# Computed distance to the site's neighbours and change in volume per atom for point defects in crystals that contain palladium

With EAM in LAMMPS 22 Jul 2025, the distance to the site's neighbours and change in volume per atom were calculated for 6 point defects in crystals that contain palladium. The table collects the results.

```
crystal	crystal structure	defect	mean distance to neighbours (Å)	change in volume (%)
FeNiPdPt	Pmmm	25% Co	2.597	-1.32
Co9Pd5	P3m1	11.1% Fe	2.604	0.19
CuPd	CsCl type	3.12% Pt	2.638	0.15
Cu3Pd	Cu3Au type	3.7% Au	2.660	1.31
CoPd	P3m1	25% Fe	2.665	0.31
PdPt4	C2/m	12.5% Ni, +0.5% biaxial strain in the (001) plane	2.719	-2.34
```

Sorting the entries by change in volume per atom does not put them in any recognisable order of distance to the site's neighbours. At the top end of the change in volume per atom range stands Cu3Pd with 3.7% Au with 1.31 %. The bottom end is PdPt4 with 12.5% Ni with −2.34 %.